For 15 point defects in crystals that contain silver I computed the change in volume per atom and distance to the site's neighbours with PBE. The calculations were carried out in GPAW, and the table summarizes the results.

```
crystal,crystal structure,defect,change in volume (%),mean distance to neighbours (Å)
Ag,C2/m,12.5% Pt,-2.4,2.907
AgPt,WC type,12.5% Ni,-1.6,2.816
AgAu,R-3m,12.5% Zn,-1.1,2.912
RhAgO2,R-3m,25% Mn,-1.0,1.969
AgCl,R-3m,"12.5% S, −3% biaxial strain in the (111) plane",-0.8,2.595
Ag3Sn,Pmmn,25% In,-0.7,3.004
ScAg2,I4/mmm,20% Hf,-0.2,2.925
Al3Ag,P4/mmm,"8.33% Si, −1% biaxial strain in the (001) plane",0.7,2.869
NaAgCl2,P3m1,11.1% Cd,1.2,2.951
AgSnSe2,R-3m,25% Pb,1.3,2.977
AlAgTe2,I-42d,12.5% Hg,1.9,2.960
TiAg,P4/nmm,25% In,2.9,2.985
Zn7Ag3,P3m1,14.3% Sn,10.0,3.062
NaAgBrCl,R3m,25% Pb,11.6,3.052
CuAg2Sn,P2_1/m,"25% Pb, −1.2% biaxial strain in the (001) plane",13.5,3.204
```

I find the largest change in volume per atom for CuAg2Sn with 25% Pb (13.5 %) and the smallest change in volume per atom for Ag with 12.5% Pt (−2.4 %). Crystals with a larger distance to the site's neighbours tend to have a larger change in volume per atom as well, although the trend is not strict. The trend breaks down for Ag with 12.5% Pt relative to RhAgO2 with 25% Mn. Its distance to the site's neighbours is larger, at 2.907 Å against 1.969 Å, but its change in volume per atom is smaller, at −2.4 % against −1.0 %. The comparison of Ag3Sn with 25% In with NaAgCl2 with 11.1% Cd runs against the tendency too: the distance to the site's neighbours is larger for Ag3Sn with 25% In (3.004 Å) than for NaAgCl2 with 11.1% Cd (2.951 Å), but the change in volume per atom of Ag3Sn with 25% In (−0.7 %) is smaller than the 1.2 % I calculate for NaAgCl2 with 11.1% Cd. Although the distance to the site's neighbours is almost equal for Ag3Sn with 25% In (3.004 Å) and NaAgBrCl with 25% Pb (3.052 Å), the change in volume per atom is −0.7 % for the former and 11.6 % for the latter.